### A look at the formation energy and Debye temperature of crystals that contain silver

Using MACE 0.3.16 and MACE-MPA-0, I worked out the formation energy and Debye temperature of 13 crystals that contain silver. The results are gathered in the table.

<table>
<tr><th>crystal</th><th>structure</th><th>formation energy (eV/atom)</th><th>elastic Debye temperature (K)</th></tr>
<tr><td>Na2Al3AgO6</td><td>C2/c</td><td>-2.40</td><td>601</td></tr>
<tr><td>Co10Ag3Pd</td><td>Pm</td><td>0.23</td><td>388</td></tr>
<tr><td>TiAlCoAg</td><td>P4mm</td><td>-0.29</td><td>380</td></tr>
<tr><td>Hf4Al6AgAu</td><td>C2/m</td><td>-0.45</td><td>378</td></tr>
<tr><td>Mn3Al5Ag2</td><td>P4/mmm</td><td>-0.19</td><td>367</td></tr>
<tr><td>AgAuRh2</td><td>P2/m</td><td>0.20</td><td>286</td></tr>
<tr><td>TiAlAg</td><td>P3m1</td><td>-0.05</td><td>273</td></tr>
<tr><td>AlCu2Ag2</td><td>R3m</td><td>0.03</td><td>267</td></tr>
<tr><td>Co3Ag3Sn2</td><td>Pmm2</td><td>0.22</td><td>239</td></tr>
<tr><td>Na2LiAgO2</td><td>C2/c</td><td>-1.11</td><td>233</td></tr>
<tr><td>GaCd2AgS4</td><td>I-42m</td><td>-0.59</td><td>222</td></tr>
<tr><td>Ag3AsO3</td><td>R3c</td><td>-0.63</td><td>196</td></tr>
<tr><td>AgAu2Sn3</td><td>P-6m2</td><td>-0.12</td><td>131</td></tr>
</table>

There is no obvious pattern connecting the Debye temperature with the formation energy in this set.